# Bulk modulus, electronic permittivity and static permittivity for crystals of three elements: calculated values

We computed bulk modulus, electronic permittivity and static permittivity with PBE in the unnamed code for 6 crystals of three elements, and the table gives the results.

```
crystal	structure	bulk modulus (GPa)	electronic relative permittivity	static relative permittivity
Cs2BrCl	R-3m	11.2	2.44	6.4
SnSiO4	I-4	21.1	2.63	5.1
MgCdS2	P3m1	54.1	4.91	8.2
ZnSiN2	P2_1/c	171.1	4.98	9.8
Sc4In3N7	C2/m	180.1	9.62	50.3
B3P2N	Cmc2_1	203.2	8.45	9.3
```

If you compare crystals two at a time, the one with the higher electronic permittivity mostly also has the higher bulk modulus. The tendency does not hold for Sc4In3N7 and B3P2N. The electronic permittivity is 9.62 for Sc4In3N7 and 8.45 for B3P2N, while the bulk modulus is 180.1 GPa and 203.2 GPa respectively, so the bulk modulus of Sc4In3N7 is lower. Taking the 3 crystals that contain nitrogen on their own gives a mean bulk modulus of 184.8 GPa, against 28.8 GPa for the others. For the bulk modulus, the extremes are B3P2N (203.2 GPa) and Cs2BrCl (11.2 GPa).